Calculations with PBE in GPAW 26.7.0 gave the band gap and formation energy listed here. The table holds 13 crystals of space group P6_3mc that contain tellurium. Note on the mass column: it is taken from the formula, not from the calculations.

```
crystal    band gap (eV)  formation energy (eV/atom)  mean atomic mass (u)
ZnSnTe2             0.41                       −0.24                109.82
HgZnTe2             0.00                       −0.31                130.29
K6CdTe4             1.67                       −0.98                 77.95
Cd3Te2Se            0.29                       −0.50                111.90
K6ZnTe4             1.62                       −0.97                 73.67
ZnCdTe2             0.62                       −0.44                108.25
ZnPbTe2             0.60                       −0.30                131.94
Mg3Te2Se            1.90                       −0.99                 67.85
K6MgTe4             1.98                       −1.05                 69.94
Cd4Te3Se            0.57                       −0.49                113.93
Zn3Te2Se            0.56                       −0.52                 88.39
CaGa2GeTe           0.00                       −0.46                 75.95
K6HgTe4             1.36                       −0.93                 85.96
```

Formation energy and band gap tend to move in opposite directions. Where the formation energy is higher, the band gap is usually smaller. The tendency does not hold for ZnPbTe2 and Cd3Te2Se. The formation energy is −0.30 eV/atom for ZnPbTe2 and −0.50 eV/atom for Cd3Te2Se. The band gap is 0.60 eV for ZnPbTe2 and 0.29 eV for Cd3Te2Se, so larger for ZnPbTe2. ZnCdTe2 versus Zn3Te2Se is likewise an exception. Formation energy: −0.44 eV/atom for ZnCdTe2, −0.52 eV/atom for Zn3Te2Se. So ZnCdTe2 has the higher formation energy. Band gap: 0.62 eV for ZnCdTe2, 0.56 eV for Zn3Te2Se. So its band gap is larger. 4 crystals here contain potassium. Their mean band gap is 1.66 eV. For the others, it is 0.55 eV. Going down a group gives this series: K6ZnTe4 1.62 eV, K6CdTe4 1.67 eV, K6HgTe4 1.36 eV. The band gap shows no steady trend.